Scope: 17 crystals of space group P3m1. Quantities: minimum optical phonon frequency, elastic constant C13 and elastic constant C12. All were calculated with SevenNet-l3i5 in SevenNet.

| crystal | min. optical phonon at Γ (cm⁻¹) | C13 (GPa) | C12 (GPa) |
|---|---|---|---|
| InBN2 | 175 | 123.76 | 326.11 |
| VSi2C3 | 40 | 135.32 | 150.22 |
| YScGaN3 | 92 | 108.90 | 145.44 |
| Si5GeSnC5 | 67 | 109.07 | 97.84 |
| AlCo2Ag2Sb | 76 | 72.81 | 90.50 |
| Y2GaN3 | 48 | 113.62 | 86.52 |
| BaTiS3 | 78 | 33.33 | 66.08 |
| ZnCuS2 | 64 | 58.85 | 65.31 |
| GaCuS2 | 63 | 39.26 | 58.20 |
| Be2Hg2SeS3 | 23 | 43.42 | 42.25 |
| Si3Ge3Sn2 | 41 | 37.83 | 42.19 |
| Hg4SeS3 | 20 | 33.94 | 41.14 |
| ZnCd5Se3S3 | 23 | 35.85 | 41.13 |
| Zn2CdHg3Se6 | 17 | 32.36 | 38.08 |
| Cd5PbSe3S3 | 11 | 34.13 | 36.97 |
| In3SbAsP | 34 | 25.76 | 29.03 |
| ZnHgAsBr | 30 | 7.70 | 21.04 |

The elastic constant C13 of VSi2C3 is the highest in the set (135.32 GPa). The elastic constant C13 of ZnHgAsBr is the lowest (7.70 GPa). In most cases, a higher elastic constant C13 goes with a higher elastic constant C12. Compare Si3Ge3Sn2 and BaTiS3. Elastic constant C13: 37.83 GPa and 33.33 GPa. Elastic constant C12: 42.19 GPa and 66.08 GPa. So Si3Ge3Sn2 has the higher elastic constant C13 but the lower elastic constant C12. For crystals that contain nitrogen (3 of them), the average elastic constant C13 is 115.43 GPa. For the others it is 49.97 GPa. The calculations say nothing about whether all these crystals can be made. Some exist only on paper.